**Record of transverse speed of sound and maximum zone-centre phonon frequency without LO shift for crystals that contain zirconium**

Calculated values of transverse speed of sound and maximum zone-centre phonon frequency without LO shift for 13 crystals that contain zirconium are given below. All runs used PET-OMAD-S in UPET.

\begin{tabular}{lrrr}
\hline
crystal & structure & transverse speed of sound (km/s) & max. phonon at Γ, no LO shift (cm⁻¹) \\
\hline
CaZrBi2 & R-3m & 1.79 & 179.0 \\
ZrCuAgHgS4 & I-4 & 1.57 & 360.9 \\
ZrTaSi & Fmmm & 3.07 & 385.5 \\
ZrHf3Si4 & Pm & 3.09 & 397.4 \\
Zr3TiSi4 & Pm & 4.12 & 409.9 \\
ZrHf4N5 & I4/m & 3.48 & 554.5 \\
ZrHf2NbN4 & Cmmm & 3.58 & 560.4 \\
Zr3HfAlN3 & P-6m2 & 3.77 & 562.9 \\
ZrHf3Al2C2 & P3m1 & 3.15 & 595.7 \\
ZrTi4N5 & I4/m & 4.95 & 627.6 \\
ZrTiC2 & P-6m2 & 5.04 & 627.7 \\
Zr2AlWN4 & Cm & 3.52 & 664.2 \\
ZrGeO4 & I4\_1/a & 3.84 & 760.4 \\
\hline
\end{tabular}

A higher maximum zone-centre phonon frequency without LO shift tended to go with a higher transverse speed of sound in this table. One case ran the other way: ZrHf3Al2C2, with the higher maximum zone-centre phonon frequency without LO shift (595.7 cm⁻¹ against 409.9 cm⁻¹ for Zr3TiSi4), had a transverse speed of sound of 3.15 km/s, lower than the 4.12 km/s of Zr3TiSi4. Mean maximum zone-centre phonon frequency without LO shift: 397.6 cm⁻¹ for the 3 crystals that contain silicon, 549.3 cm⁻¹ for the others. The maximum zone-centre phonon frequency without LO shift ranged from 179.0 cm⁻¹ for CaZrBi2 up to 760.4 cm⁻¹ for ZrGeO4.